### Calculated minimum direct gap, volume per atom and lattice parameter c for crystals of space group P-62c that contain oxygen

For 6 crystals of space group P-62c that contain oxygen we now have minimum direct gap, volume per atom and lattice parameter c, calculated at the PBEsol level in Quantum ESPRESSO. They are all in the table.

```
crystal      minimum direct gap (eV)  volume per atom (Å³)   c (Å)
BaAlGaO3F2                     4.058                13.060   8.217
BaAlBO3F2                      6.400                12.014   9.330
BaGaBO3F2                      5.405                12.303   9.526
BaScBO3F2                      5.354                12.795   9.563
BaInBO3F2                      4.182                13.148   9.690
BaAlGaBr2O3                    2.669                18.645  10.852
```

Lattice parameter c and volume per atom tend to go up together here: where the lattice parameter c is larger, the volume per atom is mostly larger as well. BaGaBO3F2 and BaAlGaO3F2 don't fit this. The lattice parameter c of BaGaBO3F2 is larger (9.526 Å vs. 8.217 Å), but its volume per atom of 12.303 Å³ is smaller than the 13.060 Å³ of BaAlGaO3F2. One caveat: calculations of this type can't tell whether all of these crystals can be made, and some are only on paper.